How crystals that contain aluminium compare in Poisson's ratio, volume per atom, shear modulus and elastic constant C33

For 15 crystals that contain aluminium, we calculated the Poisson's ratio, volume per atom, shear modulus and elastic constant C33. The calculations used SevenNet-l3i5 and were carried out in SevenNet.

```
crystal       structure  Poisson's ratio  volume per atom (Å³)  shear modulus (GPa)  C33 (GPa)
AlNi2            I4/mmm            0.368                 11.54                 57.6      225.3
Al3CuAg            P3m1            0.409                 16.72                 16.4      100.9
Al2AgAuO4         P-6m2            0.343                 11.47                 56.5      398.5
Y3Al4GaO12           R3            0.271                 10.33                 86.9      216.3
Al2SnC2           P-3m1            0.374                 13.55                 27.0      155.3
Al5CuRu           P-6m2            0.376                 14.97                 32.3      169.5
Ti2AlRu          P4/mmm            0.422                 15.24                 25.6      168.0
Hf3Nb3Al6C10      P-3m1            0.261                 11.65                116.5      330.1
Al4NiRu            R-3m            0.409                 16.00                 18.6      132.8
Zr3Hf3AlPb          R-3            0.392                 21.52                 23.4      119.1
AlGa4N5            R-3m            0.299                  9.49                102.1      465.7
AlIn4N5             R3m            0.326                 15.01                 53.2      253.0
SrLiAl         P6_3/mmc            0.263                 28.35                 12.7       28.2
GaAlN2             P3m1            0.261                 11.17                103.3      351.1
Ta5Al2C3           R-3m            0.324                 13.86                 77.2      291.4
```

The Poisson's ratio barely separates SrLiAl (0.263) from GaAlN2 (0.261). The shear modulus does, at 12.7 GPa and 103.3 GPa. As a rule, the shear modulus is lower where the Poisson's ratio is higher. AlNi2 and SrLiAl break the pattern. The Poisson's ratio of AlNi2, 0.368, is higher than the 0.263 of SrLiAl. Even so, its shear modulus is higher: 57.6 GPa against 12.7 GPa.